## Films that contain titanium: work function and mean nearest-neighbour distance

For 11 films that contain titanium I calculated the work function and mean nearest-neighbour distance with PBEsol, running the calculations in GPAW. The table lists the results.

| crystal | crystal structure | film | work function (eV) | mean nearest-neighbour distance (Å) |
|---|---|---|---|---|
| Ti2Ta3C5(110) | – | 8 Å, Ti at the surface | 3.748 | 2.01 |
| ZrTiMo2C4(010) | C2/m | 6.2 Å | 3.894 | 2.05 |
| Ti2SiGe(100) | Pmn2_1 | 9.2 Å | 3.938 | 2.49 |
| TiGa3(100) | I4/mmm | 3.8 Å | 4.137 | 2.60 |
| TiMoSi4(110) | F222 | 8.1 Å | 4.305 | 2.48 |
| TiMoSi2Ge2(100) | C2 | 6.3 Å | 4.400 | 2.54 |
| TiVGe4(110) | F222 | 6.4 Å | 4.431 | 2.50 |
| TiNiGe2(100) | Pmn2_1 | 5.8 Å | 4.519 | 2.48 |
| TiTaAl2C4(010) | C2/m | 4.6 Å | 4.578 | 2.10 |
| LiTiS2(10-10) | P-3m1 | 14.7 Å | 4.642 | 2.42 |
| TiIrSi2(010) | Pmc2_1 | 13.9 Å | 4.761 | 2.40 |

The work function ranges from 3.748 eV for Ti2Ta3C5(110) up to 4.761 eV for TiIrSi2(010). I could not find a clear link between the work function and the mean nearest-neighbour distance in these data. I split the table into the 3 crystals that contain carbon and the others. The mean work function is 4.073 eV for the first group and 4.392 eV for the second.